Density, maximum zone-centre phonon frequency without LO shift and minimum optical phonon frequency across crystals that contain aluminium

The numbers below are calculated, not measured. They give density, maximum zone-centre phonon frequency without LO shift and minimum optical phonon frequency for 11 crystals that contain aluminium, from PBE runs in VASP.

```
crystal      structure  density (g/cm³)  max. phonon at Γ, no LO shift (cm⁻¹)  min. optical phonon at Γ (cm⁻¹)
CaTiAl2O6          R32            3.971                                   784                             −314
YAlO3               Cm            4.218                                   752                             −112
AlGa2As3         I-4m2            4.572                                   363                               73
Al3Ga3As2N4         Cm            4.706                                   585                               48
AlGa2AsN4           Pm            5.011                                   793                               97
AlGaIn2Sb4          Cm            5.075                                   294                               35
VMnAlCo          F-43m            6.760                                   367                              227
LuAlO3            P3m1            6.809                                   767                              116
AlMo3           P4/mmm            8.393                                   339                              149
Al3NiRhIr         P4mm            9.152                                   397                              100
Al2CoPt         P4/mmm            9.667                                   402                              118
```

If you sort by density, the minimum optical phonon frequency mostly rises along with it. A higher density tends to mean a higher minimum optical phonon frequency. VMnAlCo and Al3NiRhIr are a counterexample. With 9.152 g/cm³ against 6.760 g/cm³, Al3NiRhIr has the higher density. But its minimum optical phonon frequency is lower: 100 cm⁻¹, against 227 cm⁻¹ for VMnAlCo. AlGaIn2Sb4 does not follow the tendency either, compared with AlGa2As3. Its density is higher, at 5.075 g/cm³ against 4.572 g/cm³. Its minimum optical phonon frequency is lower, though, at 35 cm⁻¹ against 73 cm⁻¹. The highest density in the table belongs to Al2CoPt (9.667 g/cm³). The lowest belongs to CaTiAl2O6 (3.971 g/cm³). The mean density is 4.841 g/cm³ for the 4 crystals that contain gallium. For all others it is 6.996 g/cm³.

A minus sign in the phonon table marks an imaginary frequency. Where you see one, the structure is not stable as given.